Using VASP 6.6.1, we computed the lattice parameter a, Fermi velocity and density of states near the Fermi level of 11 crystals with the fluorite structure at the PBEsol level. The results are listed in the table.

| crystal | a (Å) | mean Fermi velocity (×10⁵ m/s) | DOS within 0.2 eV of the Fermi level (states/eV per atom) |
|---|---|---|---|
| HfSe2 | 6.47 | 5.534 | 0.29 |
| NiAs2 | 5.78 | 5.519 | 0.30 |
| ZrH2 | 4.76 | 2.612 | 0.46 |
| SiGe2 | 6.14 | 11.790 | 0.50 |
| MnAl2 | 5.85 | 4.371 | 0.80 |
| IrMo2 | 5.96 | 3.766 | 0.99 |
| TaAl2 | 6.21 | 3.707 | 1.06 |
| NiW2 | 5.71 | 3.925 | 1.21 |
| CoRu2 | 5.52 | 3.160 | 1.49 |
| ZrCl2 | 6.22 | 1.607 | 1.68 |
| ZrBr2 | 6.60 | 1.677 | 1.94 |

For the majority of entries, a crystal whose density of states near the Fermi level is higher than that of another has a lower Fermi velocity. Comparing NiW2 and ZrH2 shows a deviation from this behaviour, since NiW2 combines a higher density of states near the Fermi level (1.21 states/eV per atom against 0.46 states/eV per atom) with a Fermi velocity that is higher (3.925 ×10⁵ m/s against 2.612 ×10⁵ m/s). Averaged over the 3 crystals that contain zirconium, the density of states near the Fermi level is 1.36 states/eV per atom, against 0.83 states/eV per atom for the others.